For 10 crystals of space group Pnma that contain germanium I computed the volume per atom, formation energy and density using r2SCAN as implemented in the unnamed code. The values are collected below. Mean atomic masses follow from the formulas and are given here only for comparison.

| crystal | volume per atom (Å³) | formation energy (eV/atom) | density (g/cm³) | mean atomic mass (u) |
|---|---|---|---|---|
| NiGe | 13.29 | -0.26 | 8.2 | 65.7 |
| TiNiGe | 13.71 | -0.71 | 7.2 | 59.7 |
| CoGe | 12.83 | -0.06 | 8.5 | 65.8 |
| Cr2GeO4F2 | 10.95 | -2.46 | 4.7 | 31.0 |
| CsGeBr3 | 34.70 | -1.31 | 4.3 | 89.1 |
| Ni2GeO4F2 | 10.27 | -1.56 | 5.2 | 32.4 |
| Ca3GeS | 27.75 | -1.34 | 2.7 | 45.0 |
| V2GeO4F2 | 11.29 | -2.57 | 4.5 | 30.7 |
| IrGe | 15.65 | -0.33 | 14.1 | 132.4 |
| RhGe | 15.11 | -0.56 | 9.6 | 87.8 |

Where the volume per atom is larger, the mean atomic mass tends to be higher too, with some exceptions. Ca3GeS does not fit this: its volume per atom is larger than that of CoGe (27.75 Å³ against 12.83 Å³), yet its mean atomic mass is lower (45.0 u against 65.8 u). The 3 crystals that contain oxygen have a mean volume per atom of 10.84 Å³, the others one of 19.01 Å³.